## Computed outward shift of the neighbours, maximum shift of a host atom and defect formation energy of selected point defects in crystals that contain titanium

The table below gives the outward shift of the neighbours, maximum shift of a host atom and defect formation energy of 8 point defects in crystals that contain titanium, calculated with PBEsol in the unnamed code.

```
crystal     crystal structure                                             defect  mean outward shift of neighbours (Å)  max. shift of a host atom (Å)  defect formation energy (eV)
Ti2MoSi2               P4/mbm                Ti-on-Mo antisite, cell of 40 atoms                                  0.00                            0.0                         −0.40
TiTaRu2                P4/mmm                Ta-on-Ru antisite, cell of 32 atoms                                  0.02                            0.0                          0.36
Ti4NbN5                  R-3m  Nb-on-Ti antisite (site 2 of 2), cell of 40 atoms                                  0.04                            0.1                          1.45
Ti4HgPbC2               P-6m2                        C vacancy, cell of 31 atoms                                  0.07                            0.1                          3.19
TiTeS                       –                Ti vacancy, sheet, cell of 35 atoms                                  0.07                            0.2                          4.01
TiNbAl2Ru4               R-3m                       Ti vacancy, cell of 31 atoms                                 −0.03                            0.0                          5.22
Ti3NbO8                  Cmmm          O vacancy (site 3 of 3), cell of 23 atoms                                  0.34                            0.4                          5.37
HfTi2NbO8                Cmm2         Ti vacancy (site 2 of 2), cell of 23 atoms                                  0.17                            0.3                          9.33
```

On the whole, the defect formation energy and the maximum shift of a host atom rise together: a higher defect formation energy mostly goes with a larger maximum shift of a host atom. One exception is the Ti vacancy in TiNbAl2Ru4. Its defect formation energy of 5.22 eV is higher than the 1.45 eV of the Nb-on-Ti antisite in Ti4NbN5, but its maximum shift of a host atom, 0.0 Å, is smaller than that of the Nb-on-Ti antisite in Ti4NbN5, 0.1 Å. The mean defect formation energy is 5.34 eV among the 4 crystals that contain niobium and 1.79 eV among those that do not. Of all entries, the Ti-on-Mo antisite in Ti2MoSi2 shows the lowest defect formation energy, −0.40 eV, while the Ti vacancy in HfTi2NbO8 shows the highest, 9.33 eV.

Defect energies are given for neutral defects, with atoms exchanged with the pure elements.